**Films that contain oxygen: band gap, work function and surface energy**

The band gap, work function and surface energy given here for 8 films that contain oxygen come from PBEsol calculations in VASP 6.6.1.

| crystal | crystal structure | film | band gap (eV) | work function (eV) | surface energy (J/m²) |
|---|---|---|---|---|---|
| TiWO4(100) | Pmn2_1 | 7.1 Å | 0.00 | 3.71 | 1.61 |
| RuO2(001) | rutile | 9.3 Å | 0.00 | 4.40 | 1.96 |
| VRuO4(100) | Cmmm | 6.5 Å | 0.00 | 5.19 | 1.09 |
| Ca4Bi2O(100) | I4/mmm | 11.7 Å | 0.00 | 3.32 | 0.92 |
| OsO2(001) | rutile | 6.4 Å | 0.00 | 4.17 | 2.34 |
| LiTiO2(001) | I4_1/amd | 8.4 Å | 0.00 | 2.43 | 0.92 |
| NiO(101) | P4_2/mmc | 12.1 Å | 0.00 | 5.12 | 1.20 |
| CsO2(001) | I4/mmm | 10.7 Å | 0.00 | 4.22 | 0.12 |

No clear link between work function and surface energy appears here. OsO2(001) has the highest surface energy in the table (2.34 J/m²), CsO2(001) the lowest surface energy (0.12 J/m²).